Maximum shift of a host atom and gap between filled and empty levels of point defects in crystals that contain nitrogen

The calculations cover 8 point defects in crystals that contain nitrogen. They were run with PBEsol in VASP 6.6.1. The table collects the resulting maximum shift of a host atom and gap between filled and empty levels.

| crystal | crystal structure | defect | max. shift of a host atom (Å) | gap between filled and empty levels (eV) |
|---|---|---|---|---|
| Al4Ga3InN8 | Pm | Ga-on-Al antisite (site 1 of 4), cell of 32 atoms | 0.0 | 2.1 |
| Y3Sc2InN6 | Pmm2 | In-on-Y antisite (site 3 of 3), cell of 24 atoms | 0.1 | 0.8 |
| CaCN2 | R-3m | Ca interstitial, cell of 33 atoms | 0.7 | 0.5 |
| ScAlN2 | P3m1 | N vacancy (next to 1 Al and 3 Sc), cell of 35 atoms | 0.1 | 0.3 |
| GaAlN2 | Cm | Ga vacancy (site 2 of 3), cell of 35 atoms | 0.2 | 0.2 |
| AlGa2N3 | Cm | Al interstitial, cell of 37 atoms | 1.2 | 0.1 |
| AlGaPN | P3m1 | N interstitial, cell of 37 atoms | 1.2 | 0.0 |
| YAl4GaN6 | Cm | N interstitial, cell of 37 atoms | 0.6 | 0.0 |

Look at the maximum shift of a host atom and the gap between filled and empty levels side by side. Where the maximum shift of a host atom is larger, the gap between filled and empty levels is mostly smaller. One exception is the Ca interstitial in CaCN2 against the Ga vacancy in GaAlN2. The Ca interstitial in CaCN2 has the larger maximum shift of a host atom (0.7 Å against 0.2 Å). Yet its gap between filled and empty levels is larger: 0.5 eV against 0.2 eV.